For 9 crystals that contain vanadium, we collect here the extinction coefficient at 589 nm and formation energy as calculated with PBEsol using VASP. Note on the columns: the mean atomic mass is derived from the formula, not from the calculations. It is worth keeping in mind that such calculations say nothing about whether every one of these crystals can be made. Some are known only on paper.

```
crystal	extinction coefficient at 589 nm	mean atomic mass (u)	formation energy (eV/atom)
VAuO3 (R-3)	2.12	59.18	-1.44
VCuO3 (R-3)	3.15	32.50	-1.81
VInO3 (R3c)	0.82	42.75	-1.93
LiVO3 (R-3)	0.00	21.18	-2.41
Zr3VN4 (Pm-3m)	2.78	47.58	-1.69
CaNbVO6 (Cm)	0.00	31.10	-2.81
Lu2NbVO8 (C2)	0.00	51.81	-3.14
CaNbVO6 (P-1)	0.00	31.10	-2.81
VAgO3 (R-3)	1.61	41.36	-1.70
```

There is a general trend for the formation energy to be higher where the extinction coefficient at 589 nm is higher. VCuO3 does not fit this tendency: its extinction coefficient at 589 nm is higher than that of VAuO3 (3.15 against 2.12), yet its formation energy is lower (−1.81 eV/atom against −1.44 eV/atom). When a single element is replaced by the next heavier member of its group, the extinction coefficient at 589 nm does not change in one direction (VCuO3 3.15, VAgO3 1.61, VAuO3 2.12).